**Table of effective hole mass and minimum direct gap for crystals that contain nitrogen**

For 9 crystals that contain nitrogen, we calculated the effective hole mass and minimum direct gap with RPBE, using GPAW 26.7.0, and collect the results in the following table. The crystal structures used here had been relaxed beforehand with PBEsol.

| crystal | hole mass (mₑ) | minimum direct gap (eV) |
|---|---|---|
| AlInAsN3 (P2_1) | 1.7 | 1.48 |
| Si3N4 (P31c) | 1.4 | 4.83 |
| AlInBN3 (P2_1) | 1.0 | 2.59 |
| AlGa2N3 (P6_3mc) | 0.6 | 2.66 |
| YAlN2 (C2) | 0.5 | 2.30 |
| GaAlN2 (C2) | 0.5 | 2.28 |
| AlGa3In2N6 (P31m) | 0.4 | 1.36 |
| B2PN (P3m1) | 0.3 | 0.91 |
| AlGa2P2N (Imm2) | 0.2 | 0.51 |

Looking down the table, one sees that the minimum direct gap mostly follows the effective hole mass: crystals with a larger effective hole mass usually have a larger minimum direct gap. AlInAsN3 is an exception to this trend: its effective hole mass is larger than that of AlGa2N3 (1.7 mₑ against 0.6 mₑ), yet its minimum direct gap is smaller (1.48 eV against 2.66 eV). Among the crystals in the table, AlInAsN3 has the largest effective hole mass (1.7 mₑ) and AlGa2P2N has the smallest effective hole mass (0.2 mₑ). If the table is split into the 4 crystals that contain gallium and the others, the mean effective hole mass is 0.4 mₑ for the first group and 1.0 mₑ for the second.